The following table contains calculated values: the defect formation energy and maximum gap near the Fermi level of 13 point defects in crystals that contain lead, obtained with LDA in CP2K.

| crystal | crystal structure | defect | defect formation energy (eV) | max. gap near the Fermi level (eV) |
|---|---|---|---|---|
| Ti2SnPb3O9 | Cm | Pb vacancy (3-fold site), cell of 44 atoms | 4.30 | 1.9 |
| CsPb2Br5 | I4/mcm | Br vacancy (4-fold site), cell of 31 atoms | 3.55 | 2.4 |
| Cs2CdPbF6 | Fm-3m | Cd vacancy, cell of 39 atoms | 4.70 | 2.9 |
| PbTe | rock salt | Pb vacancy, cell of 31 atoms | 1.32 | 0.5 |
| Pb4Te3Se | R-3m | Se-on-Te antisite (site 2 of 2), cell of 32 atoms | -0.20 | 0.2 |
| CdPbTeSe | R3m | Pb vacancy, +3% biaxial strain in the (0001) plane, cell of 27 atoms | 1.57 | 0.5 |
| VAlPb2O6 | Amm2 | V vacancy, cell of 39 atoms | 10.98 | 0.6 |
| Pb2TeSe | C2/m | Pb vacancy (next to 2 Se and 4 Te), cell of 23 atoms | 1.68 | 0.4 |
| CdPbSeS | R3m | Se vacancy, cell of 27 atoms | 2.14 | 0.4 |
| Pb6Te2Se3S | P3m1 | S-on-Se antisite (site 1 of 3), cell of 48 atoms | -0.13 | 0.2 |
| CdPb3Te2Se2 | R-3m | Te-on-Se antisite, cell of 32 atoms | 0.39 | 0.3 |
| PbSnS2 | Amm2 | S vacancy (5-fold site), cell of 23 atoms | 2.20 | 0.3 |
| Pb5TeS4 | I4/m | Pb vacancy (next to 4 S and 2 Te), cell of 29 atoms | 1.65 | 0.4 |

On the whole, the crystals with the higher defect formation energy are also those with the larger maximum gap near the Fermi level. Not every pair follows this pattern. For the S vacancy in PbSnS2 the defect formation energy is 2.20 eV and for the Pb vacancy in PbTe it is 1.32 eV, so the S vacancy in PbSnS2 has the higher defect formation energy, yet the maximum gap near the Fermi level of the S vacancy in PbSnS2, 0.3 eV, is smaller than the 0.5 eV of the Pb vacancy in PbTe. The 7 crystals that contain tellurium have a mean maximum gap near the Fermi level of 0.4 eV, while the others have one of 1.4 eV. Defect energies are given for neutral defects, with atoms exchanged with the pure elements.